# Data brief: change in volume per atom and maximum gap near the Fermi level of point defects in crystals that contain magnesium

This brief covers 20 point defects in crystals that contain magnesium. For each, it gives change in volume per atom and maximum gap near the Fermi level. The values come from PBE calculations run in VASP 6.6.1.

```
crystal     crystal structure                      defect  change in volume (%)  max. gap near the Fermi level (eV)
MgO                     Pm-3n  Sb-doped, cell of 24 atoms                   4.0                               1.747
NaMgBO3                  C2/c  Si-doped, cell of 36 atoms                   3.9                               1.134
Mg5ZnO6                  P31m                      20% Ga                   3.0                               2.226
MgAs2H4O8                 P-1  Si-doped, cell of 30 atoms                   2.4                               3.483
MgCdO2                   P3m1  Sb-doped, cell of 36 atoms                   2.4                               0.944
MgZn4Se4S                 R3m  Te-doped, cell of 30 atoms                   1.7                               1.179
MgZn3Cd2O6                 C2                      25% Sb                   1.6                               0.951
Mg3Zn2O5                 R-3m  Ga-doped, cell of 40 atoms                   1.6                               1.742
BaMg2Bi2                P-3m1  Cs-doped, cell of 30 atoms                   1.5                               0.463
MgZn2CdS4                 R3m  Al-doped, cell of 32 atoms                   1.2                               1.573
Mg3Zn3SeS5               P3m1                       20% P                   0.9                               0.941
Mg2TiGeO6                  R3  Ga-doped, cell of 40 atoms                   0.7                               3.190
Mg2GeO4                 P-3m1   N-doped, cell of 28 atoms                   0.7                               2.471
MgZn5O6                 P-3m1                    6.67% Al                   0.6                               1.091
MgZn2CdO4                P3m1   N-doped, cell of 32 atoms                  -0.1                               0.378
MgSiN2                 Pna2_1  Li-doped, cell of 32 atoms                  -0.1                               3.983
Mg4ZnO5                  R-3m  Li-doped, cell of 40 atoms                  -0.4                               3.303
MgZnSe2                 P-4m2                    12.5% Fe                  -1.0                               0.853
CsMgCl3              P6_3/mmc  Rb-doped, cell of 30 atoms                  -1.1                               5.075
MgZnF4                P-42_1m  Li-doped, cell of 24 atoms                  -1.9                               5.284
```

No clear trend links the maximum gap near the Fermi level to the change in volume per atom here. Of the crystals listed, 12 contain oxygen. On average, their change in volume per atom is 1.7 %. For the others it is 0.1 %. Sb-doped MgO and Ga-doped Mg3Zn2O5 have nearly the same maximum gap near the Fermi level: 1.747 eV and 1.742 eV. Their changes in volume per atom differ clearly: 4.0 % and 1.6 %. At the top of the change in volume per atom range is Sb-doped MgO, with 4.0 %. At the bottom is Li-doped MgZnF4, with -1.9 %.